# Defect formation energy, outward shift of the neighbours and maximum shift of a host atom for a set of point defects in crystals that contain tin

The following table collects the calculated defect formation energy, outward shift of the neighbours and maximum shift of a host atom of 21 point defects in crystals that contain tin. The calculations were carried out in SevenNet at the SevenNet-l3i5 level.

| crystal | crystal structure | defect | defect formation energy (eV) | mean outward shift of neighbours (Å) | max. shift of a host atom (Å) |
|---|---|---|---|---|---|
| Si2GeSn | P-4m2 | Si-on-Sn antisite, cell of 32 atoms | -0.348 | -0.19 | 0.19 |
| Si4GeSn3 | P3m1 | Ge-on-Si antisite (site 3 of 4), cell of 32 atoms | -0.176 | 0.05 | 0.05 |
| Si7Ge8Sn | Pm | Si-on-Ge antisite (site 7 of 8), cell of 32 atoms | 0.029 | -0.04 | 0.06 |
| Sn | fcc | Sn vacancy, cell of 26 atoms | 0.261 | -0.05 | 0.05 |
| SnSeS | – | Se vacancy, sheet, cell of 35 atoms | 0.379 | 0.30 | 0.32 |
| CdSnAs2 | P-4m2 | As-on-Sn antisite, cell of 32 atoms | 0.747 | -0.13 | 0.13 |
| AgSnSe2 | R-3m | Sn vacancy, cell of 27 atoms | 0.804 | 0.29 | 0.32 |
| Ge15Sn | P3m1 | Ge vacancy (site 1 of 15), cell of 47 atoms | 1.402 | -0.40 | 0.51 |
| Ge2Sn2Se3S | R3m | Sn-on-S antisite, cell of 32 atoms | 1.507 | 0.04 | 0.09 |
| Ge5Sn | Cm | Sn vacancy (site 1 of 2), cell of 35 atoms | 1.516 | -0.51 | 0.55 |
| Ti2SnC | P6_3/mmc | Sn vacancy, cell of 31 atoms | 1.597 | 0.01 | 0.02 |
| SnO2 | P4_2/mnm | O vacancy, cell of 23 atoms | 1.757 | -0.03 | 0.08 |
| SnPb4TeSe4 | R3m | Se-on-Pb antisite (site 3 of 4), cell of 30 atoms | 1.844 | -0.01 | 0.44 |
| Si3SnC4 | P-43m | Si-on-C antisite, cell of 64 atoms | 1.877 | 0.31 | 0.39 |
| SnSiO4 | P-42_1m | O vacancy (next to 2 Si and 1 Sn), cell of 23 atoms | 3.790 | 0.01 | 0.59 |
| Ba2ZrSnO6 | P4/mmm | O vacancy (next to 1 Sn and 1 Zr), cell of 29 atoms | 4.231 | -0.05 | 0.34 |
| HfSnO4 | I4_1md | O vacancy (next to 2 Hf and 1 Sn), cell of 23 atoms | 4.609 | -0.02 | 0.73 |
| Si4SnC5 | R3m | C-on-Si antisite (site 4 of 4), cell of 30 atoms | 4.690 | -0.23 | 0.24 |
| Hf2TiSnO8 | Immm | O vacancy (next to 2 Hf and 1 Sn), cell of 23 atoms | 4.876 | -0.02 | 0.41 |
| Si3SnO8 | C2 | O vacancy (site 2 of 4), cell of 23 atoms | 5.044 | -0.36 | 0.73 |
| Hf3SnO8 | Immm | Hf vacancy (site 2 of 2), cell of 23 atoms | 16.059 | 0.31 | 0.76 |

With respect to the maximum shift of a host atom, the extremes are the Hf vacancy in Hf3SnO8 at 0.76 Å and the Sn vacancy in Ti2SnC at 0.02 Å. The defect formation energy and the maximum shift of a host atom tend to rise together across the table. The tendency does not hold for the C-on-Si antisite in Si4SnC5 and the Sn vacancy in Ge5Sn. With a defect formation energy of 4.690 eV, the C-on-Si antisite in Si4SnC5 exceeds the Sn vacancy in Ge5Sn (1.516 eV), but the maximum shift of a host atom of the C-on-Si antisite in Si4SnC5, 0.24 Å, is smaller than that of the Sn vacancy in Ge5Sn, 0.55 Å. For the O vacancy in HfSnO4 and the C-on-Si antisite in Si4SnC5, nearly equal values of defect formation energy (4.609 eV, 4.690 eV) are accompanied by clearly different values of maximum shift of a host atom (0.73 Å, 0.24 Å).